Calculations with revPBE in FLEUR MaX-R8.1 gave the band gaps of 11 crystals that contain chlorine. The table shows the results. Before these calculations, the structures were relaxed with a different method, PBEsol. Unlike the other columns, the mean atomic mass is not computed. It is fixed by the formula.

```
crystal,structure,mean atomic mass (u),band gap (eV)
SrClF,P4/nmm,47,6.050
K2BrCl,P4/mmm,48,4.791
K4Br3Cl,Im-3m,54,4.620
BaSrCl2F2,R-3m,56,4.023
GdCl3,P6_3/m,66,2.263
Ca6As3BrCl2,P31m,51,1.912
Ca2AsCl,P3m1,48,1.898
Mg2PCl,P-6m2,29,1.397
Ag2BrCl,P4/mmm,83,0.692
SrCdAsCl,Pmm2,78,0.000
NiCuCl4,Cmmm,44,0.000
```

There is no clear trend between the mean atomic mass and the band gap among these crystals.